This table gives calculated values of the maximum atomic spin moments for 8 crystals that contain manganese, obtained with r2SCANh in VASP. Structural relaxation preceded the calculations and was done with PBEsol. The mean atomic mass is not a calculated result. It follows directly from the chemical formula.

| crystal | structure | mean atomic mass (u) | max. spin moment of an atom (μB) |
|---|---|---|---|
| NaMnO2 | P-1 | 27.48 | 3.700 |
| MnPbAsF | P4/nmm | 89.01 | 4.007 |
| BaMnAsF | P4/nmm | 71.55 | 4.099 |
| TiMn2MoO7 | Cm | 33.24 | 4.468 |
| LiMnCl3 | R-3 | 33.65 | 4.548 |
| NaLiMn2Cl6 | R3 | 35.25 | 4.554 |
| NaMnCl3 | R-3 | 36.86 | 4.555 |
| MnF2 | rutile | 30.98 | 4.634 |

The table shows no clear relation between maximum atomic spin moment and mean atomic mass. The maximum atomic spin moment ranges from 3.700 μB for NaMnO2 to 4.634 μB for MnF2.